This table holds calculated band gap on the k-point mesh and maximum atomic spin moment for 11 crystals of space group Cmc2_1 that contain oxygen. The method was PBE+U, and the program was VASP. A gap below 0.1 eV counts as zero. The mean atomic mass column follows directly from each formula.

| crystal | mean atomic mass (u) | gap on the k-point mesh (eV) | max. spin moment of an atom (μB) |
|---|---|---|---|
| Lu3CoO6 | 67.98 | 1.6 | 3.0 |
| Lu3CrO6 | 67.29 | 1.9 | 2.9 |
| SrGd2Ta2O9 | 64.86 | 2.6 | 6.8 |
| Fe2BiAsO6 | 49.16 | 2.5 | 3.7 |
| Cs2LiVO4 | 48.46 | 4.0 | 0.0 |
| BaNb2Ni2O9 | 41.75 | 0.0 | 1.6 |
| BaNb2Mn2O9 | 41.21 | 0.1 | 4.0 |
| ScIn2Fe3O9 | 39.07 | 1.7 | 4.3 |
| Y2TiCrO7 | 35.42 | 1.1 | 2.1 |
| CaNb2Fe2O9 | 34.40 | 2.5 | 4.2 |
| Mn2GeO5 | 32.81 | 0.0 | 4.0 |

Across these crystals, maximum atomic spin moment and mean atomic mass appear unrelated. At the ends of the maximum atomic spin moment range stand Cs2LiVO4, with 0.0 μB, and SrGd2Ta2O9, with 6.8 μB.